Change in volume per atom, maximum gap near the Fermi level and distance to the site's neighbours across point defects in crystals that contain zinc

The table lists the change in volume per atom, maximum gap near the Fermi level and distance to the site's neighbours of 10 point defects in crystals that contain zinc, all calculated with r2SCAN+rVV10 in the unnamed code.

| crystal | crystal structure | defect | change in volume (%) | max. gap near the Fermi level (eV) | mean distance to neighbours (Å) |
|---|---|---|---|---|---|
| ZnO | wurtzite | 12.5% Al | -0.124 | 1.28 | 1.80 |
| MgZnO2 | Pmc2_1 | 12.5% Ga | 0.957 | 2.46 | 1.88 |
| ZnAl2O4 | spinel | Ga-doped, cell of 56 atoms | 0.580 | 4.64 | 1.97 |
| ZnGaNO | Pca2_1 | Ge-doped, cell of 32 atoms | 0.848 | 1.64 | 1.86 |
| MgZn3O4 | P-4m2 | P-doped, cell of 32 atoms | 3.468 | 0.53 | 2.24 |
| ZnSnAs2 | I-42d | Ga-doped, cell of 32 atoms | -1.644 | 0.46 | 2.46 |
| Mg2Zn3O5 | R3m | 20% F | 7.967 | 0.36 | 2.13 |
| ZnTe | zinc blende | 12.5% Cl | -0.771 | 0.91 | 2.60 |
| ZnSe | zinc blende | Hg-doped, cell of 54 atoms | 0.969 | 1.72 | 2.61 |
| ZnS | wurtzite | Zr-doped, cell of 36 atoms | 1.988 | 2.50 | 2.53 |

The change in volume per atom and the distance to the site's neighbours show no clear relation in this table. MgZnO2 with 12.5% Ga and Hg-doped ZnSe have nearly the same change in volume per atom, 0.957 % and 0.969 %, but clearly different distances to the site's neighbours, 1.88 Å and 2.61 Å. Among the 6 crystals that contain oxygen, the distance to the site's neighbours averages 1.98 Å. Outside this group the average is 2.55 Å. The distance to the site's neighbours spans from 1.80 Å for ZnO with 12.5% Al to 2.61 Å for Hg-doped ZnSe.